Density and elastic constant C11 calculated for crystals that contain thorium

The table gives the density and elastic constant C11 calculated for 14 crystals that contain thorium. The calculations were performed with VASP at the PBEsol level.

```json
[
  {"crystal": "ThAl8Pd4", "structure": "I4/mmm", "density (g/cm³)": 6.9, "C11 (GPa)": 260},
  {"crystal": "ThPt3", "structure": "Cu3Au type", "density (g/cm³)": 18.6, "C11 (GPa)": 280},
  {"crystal": "ThAl2", "structure": "P6/mmm", "density (g/cm³)": 6.9, "C11 (GPa)": 192},
  {"crystal": "ThCo2", "structure": "cubic Laves", "density (g/cm³)": 12.9, "C11 (GPa)": 203},
  {"crystal": "ThN", "structure": "rock salt", "density (g/cm³)": 12.1, "C11 (GPa)": 367},
  {"crystal": "ThZn2", "structure": "P6/mmm", "density (g/cm³)": 9.7, "C11 (GPa)": 165},
  {"crystal": "ThPb3", "structure": "Cu3Au type", "density (g/cm³)": 12.5, "C11 (GPa)": 85},
  {"crystal": "ThRh3", "structure": "Cu3Au type", "density (g/cm³)": 13.3, "C11 (GPa)": 294},
  {"crystal": "Th2ZrO6", "structure": "P-3m1", "density (g/cm³)": 9.1, "C11 (GPa)": 329},
  {"crystal": "ThSn3", "structure": "Cu3Au type", "density (g/cm³)": 9.5, "C11 (GPa)": 109},
  {"crystal": "ThCu2", "structure": "P6/mmm", "density (g/cm³)": 10.7, "C11 (GPa)": 178},
  {"crystal": "ThAl8Cu4", "structure": "I4/mmm", "density (g/cm³)": 5.8, "C11 (GPa)": 198},
  {"crystal": "ThTeO", "structure": "P4/nmm", "density (g/cm³)": 9.9, "C11 (GPa)": 189},
  {"crystal": "ThNi2", "structure": "cubic Laves", "density (g/cm³)": 12.3, "C11 (GPa)": 193}
]
```

Among the crystals considered, ThN has the highest elastic constant C11, at 367 GPa, while the lowest elastic constant C11, 85 GPa, is obtained for ThPb3. When the density is compared with the elastic constant C11, no clear pattern emerges.